Listed below are 6 crystals that contain silicon together with their band gaps, as calculated in Elk at the LDA level. Before these calculations, the structures were relaxed using r2SCAN, which is not the method used for the values here. Unlike the other columns, the mean atomic mass is fixed by the formula and was not computed.

| crystal | structure | band gap (eV) | mean atomic mass (u) |
|---|---|---|---|
| Si3Ge | P3m1 | 0.303 | 39.22 |
| SiO2 | rutile | 5.516 | 20.03 |
| TaSi2 | P6/mmm | 0.000 | 79.04 |
| TaNbSi2 | R-3m | 0.000 | 82.51 |
| SiGe | zinc blende | 0.475 | 50.36 |
| TiNbSi4 | P2_1/m | 0.000 | 42.19 |

As a general trend, a crystal with a higher mean atomic mass tends to have a smaller band gap. The trend does not hold for SiGe and Si3Ge. Although the mean atomic mass of SiGe is higher (50.36 u against 39.22 u), its band gap of 0.475 eV is larger than the 0.303 eV of Si3Ge.